For 7 crystals that contain iodine, we report the volume per atom, Poisson's ratio and refractive index as obtained from calculations with PBE+D3(BJ), run in VASP.

```
crystal	structure	volume per atom (Å³)	Poisson's ratio	long-wavelength refractive index
Sn3PbI8	P-3m1	40.6	0.28	2.615
Cd2I3Cl	R-3m	33.5	0.29	2.182
GaSbI3Cl3	P3	33.0	0.28	2.284
Be4I5Br3	P1	31.1	0.23	1.895
Mg4I5Br3	Cm	31.1	0.26	1.996
LaIO	P4/nmm	25.7	0.20	2.238
LaYI2O2	Imma	24.6	0.22	2.228
```

As a rule, though not without exceptions, the crystals whose Poisson's ratio is higher are also those whose volume per atom is larger. An example that runs the other way is Cd2I3Cl, whose Poisson's ratio of 0.29 is higher than the 0.28 of Sn3PbI8, while its volume per atom, 33.5 Å³, is smaller than the 40.6 Å³ found for Sn3PbI8. Among the crystals listed, the largest volume per atom belongs to Sn3PbI8 (40.6 Å³) and the smallest volume per atom to LaYI2O2 (24.6 Å³).